This table holds Young's modulus, bulk modulus, density and minimum optical phonon frequency for 9 crystals of two elements, each obtained from MACE-MPA-0 calculations run in MACE.

| crystal | Young's modulus (GPa) | bulk modulus (GPa) | density (g/cm³) | min. optical phonon at Γ (cm⁻¹) |
|---|---|---|---|---|
| Fe3Pd5 (Pmm2) | 148.18 | 163.50 | 10.07 | 61.1 |
| NiRu2 (P4/nmm) | 378.17 | 272.57 | 11.04 | 97.8 |
| Ni2Pd (CdI2 type) | 207.82 | 188.54 | 9.81 | 97.2 |
| LaGa3 (Cu3Au type) | 95.46 | 56.16 | 6.47 | 18.8 |
| CoCu3 (Imm2) | 143.54 | 145.13 | 8.85 | 104.0 |
| V7Pt (Im-3m) | 167.75 | 209.67 | 8.44 | 105.5 |
| Pd2Pt3 (R-3m) | 160.14 | 213.14 | 17.08 | 43.1 |
| Ta3Pt (Pm-3n) | 282.92 | 304.89 | 17.93 | 76.2 |
| Zn2Ge (antifluorite) | 19.04 | 60.52 | 6.15 | 118.2 |

As a rule, the entries with higher densities also show higher bulk moduli. The trend breaks for Fe3Pd5 and V7Pt. Although the density of Fe3Pd5 is higher, at 10.07 g/cm³ against 8.44 g/cm³, its bulk modulus of 163.50 GPa is lower than the 209.67 GPa of V7Pt. The density ranges from 6.15 g/cm³ for Zn2Ge to 17.93 g/cm³ for Ta3Pt.